### Calculated shear modulus, bulk modulus, elastic constant C11 and lattice parameter a for crystals of the Cu3Au type

The following table gives calculated shear modulus, bulk modulus, elastic constant C11 and lattice parameter a for 10 crystals of the Cu3Au type. The calculations used PET-OMAD-S and were carried out with UPET 0.3.1.

```
crystal,shear modulus (GPa),bulk modulus (GPa),C11 (GPa),a (Å)
SrPb3,16.04,37,50,4.94
Mg3Hg,15.35,52,63,4.36
LuIn3,19.61,63,81,4.53
LuGa3,33.57,71,111,4.15
Ag3Bi,23.12,82,109,4.28
MgPd3,43.56,148,171,3.91
HgPd3,33.84,159,176,3.97
Pt3Pb,46.85,186,234,4.07
Pt3Sn,61.08,205,269,4.00
Pt3Ge,62.02,236,303,3.91
```

Of the crystals listed, Pt3Ge has the highest shear modulus (62.02 GPa) and Mg3Hg the lowest (15.35 GPa). As a tendency, the elastic constant C11 is higher for crystals whose shear modulus is higher. The tendency does not hold for SrPb3 and Mg3Hg. Although the shear modulus of SrPb3 is higher (16.04 GPa compared with 15.35 GPa), its elastic constant C11, 50 GPa, is lower than that of Mg3Hg, 63 GPa. Separating the 3 crystals that contain platinum from the others gives mean values of the shear modulus of 56.65 GPa and 26.44 GPa, respectively. Moving down the group gives a shear modulus that decreases without exception: Pt3Ge 62.02 GPa, Pt3Sn 61.08 GPa, Pt3Pb 46.85 GPa.